# Table of substitution energy and distance to the site's neighbours for point defects in crystals that contain arsenic

For 16 point defects in crystals that contain arsenic we computed the substitution energy and distance to the site's neighbours at the PBEsol level in GPAW. The results are given in the following table.

| crystal | crystal structure | defect | substitution energy (eV) | mean distance to neighbours (Å) |
|---|---|---|---|---|
| Ge3As4 | I-43d | Al-doped, cell of 28 atoms | -0.5 | 2.4924 |
| TaSiAs | P4/nmm | Nb-doped, cell of 24 atoms | -0.3 | 2.6804 |
| In3As2P | P3m1 | S-doped, cell of 24 atoms | -0.1 | 2.6530 |
| AsI3 | – | Cd-doped, sheet, cell of 32 atoms | 0.0 | 2.9403 |
| GeAsSe | – | Ga-doped, sheet, cell of 24 atoms | 0.5 | 2.4633 |
| As2S3 | – | Te-doped, sheet, cell of 20 atoms | 0.5 | 2.6255 |
| Ga3AlAs4 | Pmm2 | Zn-doped, cell of 32 atoms | 0.7 | 2.4258 |
| AlGa5As6 | P3m1 | Zn-doped, cell of 48 atoms | 0.7 | 2.4243 |
| Al5B2As5P2 | R3m | In-doped, cell of 42 atoms | 0.9 | 2.5405 |
| MgGa2SnAs4 | I-42m | Tl-doped, cell of 32 atoms | 0.9 | 2.6658 |
| AlInAsP | R3m | Sn-doped, cell of 28 atoms | 1.1 | 2.5854 |
| Ga3Sb2As | Imm2 | Si-doped, cell of 30 atoms | 1.2 | 2.5340 |
| GaAlAs2 | P3m1 | Sn-doped, cell of 32 atoms | 1.4 | 2.6358 |
| AlGa2As3 | I-4m2 | Sn-doped, −1.2% biaxial strain in the (001) plane, cell of 30 atoms | 1.4 | 2.6212 |
| Al4GaSb2As3 | Imm2 | Pb-doped, cell of 30 atoms | 1.5 | 2.8090 |
| Al2AsP | R3m | Ge-doped, +0.5% biaxial strain in the (0001) plane, cell of 28 atoms | 1.7 | 2.4497 |

Comparing the distance to the site's neighbours with the substitution energy across the table shows no clear pattern. Of all the crystals listed, Cd-doped AsI3 has the largest distance to the site's neighbours at 2.9403 Å, while Zn-doped AlGa5As6 has the smallest at 2.4243 Å.